### The work function and density of states near the Fermi level of sheets that contain selenium

For 10 sheets that contain selenium, the table gives the work function and density of states near the Fermi level as LDA calculations in Quantum ESPRESSO yield them. All calculations start from structures that PBE+D3(BJ) had already relaxed.

| crystal | form | work function (eV) | DOS within 0.2 eV of the Fermi level (states/eV per atom) |
|---|---|---|---|
| Sc2Te2Se | 3 layers | 5.4 | 0.13 |
| Mo3Se4 | single layer | 5.0 | 0.58 |
| TiMoSe4 | 3 layers | 5.8 | 0.58 |
| TaMoSe4 | single layer | 5.7 | 0.63 |
| ReSeS | 4 layers | 4.5 | 0.65 |
| NbMoSe4 | single layer | 5.7 | 0.69 |
| VSeS | 2 layers | 5.2 | 0.75 |
| TaSe2 | 4 layers | 5.7 | 0.82 |
| VSe2 | single layer | 5.3 | 0.85 |
| NbSeS | 4 layers | 5.9 | 0.87 |

Knowing the work function of a crystal here tells little about its density of states near the Fermi level. NbSeS has the highest density of states near the Fermi level in the table, 0.87 states/eV per atom, and Sc2Te2Se the lowest, 0.13 states/eV per atom.